Calculations with PBE+D3(BJ) in the unnamed code provide the substitution energy and change in volume per atom of 8 phosphorus-doped crystals that contain sulfur, which are set out in the table below.

| crystal | crystal structure | defect | substitution energy (eV) | change in volume (%) |
|---|---|---|---|---|
| ZrTiSe2S2 | P3m1 | P-doped, cell of 36 atoms | 2.439 | −1.3 |
| SnS2 | CdI2 type | P-doped, +1.6% biaxial strain in the (0001) plane, cell of 27 atoms | 2.063 | −3.5 |
| TaWSe3S | P3m1 | P-doped, cell of 24 atoms | 1.996 | 0.0 |
| NbWSeS3 | P3m1 | P-doped, cell of 24 atoms | 1.789 | −0.3 |
| HfSn2SeS5 | P3m1 | P-doped, cell of 36 atoms | 1.724 | −0.5 |
| MoS2 | P6_3/mmc | P-doped, +0.75% biaxial strain in the (0001) plane, cell of 24 atoms | 1.705 | −1.8 |
| Ga3InSeS3 | P3m1 | P-doped, cell of 32 atoms | 1.563 | −1.6 |
| BiSb3Te4S2 | R3m | P-doped, cell of 30 atoms | 1.488 | −1.2 |

No clear relation between the change in volume per atom and the substitution energy emerges from these results. The 5 crystals that contain selenium have a mean change in volume per atom of −0.7 %, while the remaining ones have a mean of −2.2 %. The defects considered here are neutral, and their energies refer to atoms exchanged with the pure elements.